## Calculated elastic constant C11, bulk modulus, Young's modulus and Debye temperature for a set of crystals that contain oxygen

Unnamed-code calculations with PBEsol give the elastic constant C11, bulk modulus, Young's modulus and Debye temperature of the 12 crystals that contain oxygen listed here.

```
crystal	structure	C11 (GPa)	bulk modulus (GPa)	Young's modulus (GPa)	elastic Debye temperature (K)
MoO3	ReO3 type	579.06	225.67	301.15	719.5
K3W4O12	Im-3m	520.86	228.18	339.09	612.2
K2TaVO6	Fm-3m	354.22	195.16	287.63	649.6
HfCdO3	R3c	313.42	182.91	196.78	414.2
Mn2Sb2O7	Fd-3m	313.19	193.72	227.39	554.2
HfZnO3	R-3	298.59	168.84	110.77	323.9
ScIn3O6	R3	287.96	171.41	176.73	461.6
Ba2ZrPbO6	P4/mmm	276.07	141.55	205.97	446.3
Ca3BPO3	P6_3/mmc	165.66	70.11	114.28	541.1
Ba2Ca3As2O2	I4/mmm	103.55	48.47	73.19	294.7
Ba8As4H2O	I4/mmm	75.07	39.65	51.64	209.2
Ba8Sb4H2O	I4/mmm	70.55	36.11	53.95	206.2
```

Among these crystals, K3W4O12 shows the highest bulk modulus and Ba8Sb4H2O the lowest, with 228.18 GPa and 36.11 GPa. Crystals with a higher bulk modulus mostly have a higher elastic constant C11 as well. An exception is K3W4O12: its bulk modulus is higher than that of MoO3 (228.18 GPa against 225.67 GPa), yet its elastic constant C11 is lower (520.86 GPa against 579.06 GPa). The mean bulk modulus is 66.45 GPa for the 4 crystals that contain barium and 179.50 GPa for all others.